The following table collects the electron affinity and mean nearest-neighbour distance for 15 sheets that contain chlorine. Every entry comes from a calculation with PBEsol in GPAW.

```
crystal      electron affinity (eV)  mean nearest-neighbour distance (Å)
NiCl2O8                        6.28                                 1.51
NiRuCl6                        5.86                                 2.28
TiCdCl6                        5.74                                 2.38
TiMnCl6                        5.59                                 2.36
HfSnN2Cl2                      5.54                                 2.31
CaGeBr5Cl                      5.39                                 2.48
CrCoCl6                        5.34                                 2.24
CdGeBr4Cl2                     5.23                                 2.45
CdGeBr2Cl4                     5.11                                 2.40
TiPbI3Cl3                      5.07                                 2.58
Sb2BrClO2                      4.88                                 2.50
NaAgBi2Cl8                     4.64                                 2.70
CuTe2Cl                        4.16                                 2.40
Mg2Cd2I5Cl3                    4.00                                 2.73
Bi2PICl2                       3.93                                 2.73
```

- Reading down the electron affinity column, NiCl2O8 has the largest value at 6.28 eV, and Bi2PICl2 has the smallest at 3.93 eV.
- Here the two properties run against each other: where the electron affinity is larger, the mean nearest-neighbour distance is usually smaller.
- An exception appears with TiCdCl6 and CrCoCl6. Although TiCdCl6 has the larger electron affinity (5.74 eV against 5.34 eV), its mean nearest-neighbour distance of 2.38 Å is larger than the 2.24 Å of CrCoCl6.